For 14 crystals of two elements, we calculated the maximum zone-centre phonon frequency without LO shift and Young's modulus with PBEsol, using GPAW, and the results are collected in the table below. The mean atomic mass listed here is fixed by the formula and is therefore not an outcome of the calculations.

\begin{tabular}{lrrr}
\hline
crystal & mean atomic mass (u) & max. phonon at Γ, no LO shift (cm⁻¹) & Young's modulus (GPa) \\
\hline
TiO2 (P4\_2/mnm) & 27 & 797 & 285.59 \\
TiFe (CsCl type) & 52 & 253 & 267.54 \\
Al3Pd5 (Cmmm) & 77 & 331 & 145.28 \\
GaNi (CsCl type) & 64 & 213 & 136.22 \\
Si5Sn (I-4m2) & 43 & 476 & 125.16 \\
AlP (wurtzite) & 29 & 434 & 112.50 \\
CaAl2 (cubic Laves) & 31 & 359 & 107.39 \\
MgTe (rock salt) & 76 & 159 & 81.64 \\
LaSb (rock salt) & 130 & 126 & 79.53 \\
LaZn (CsCl type) & 102 & 122 & 68.48 \\
Mg3Sb2 (P-3m1) & 63 & 245 & 51.89 \\
LaAg (CsCl type) & 123 & 104 & 39.26 \\
NaBr (rock salt) & 51 & 136 & 30.82 \\
AgCl (rock salt) & 72 & 117 & 21.82 \\
\hline
\end{tabular}

The Young's modulus and the maximum zone-centre phonon frequency without LO shift largely move together, so a higher Young's modulus mostly comes with a higher maximum zone-centre phonon frequency without LO shift. An exception is TiFe: its Young's modulus is higher than that of Si5Sn (267.54 GPa against 125.16 GPa), yet its maximum zone-centre phonon frequency without LO shift is lower (253 cm⁻¹ against 476 cm⁻¹). The values of the Young's modulus span from 21.82 GPa, found for AgCl, to 285.59 GPa, found for TiO2.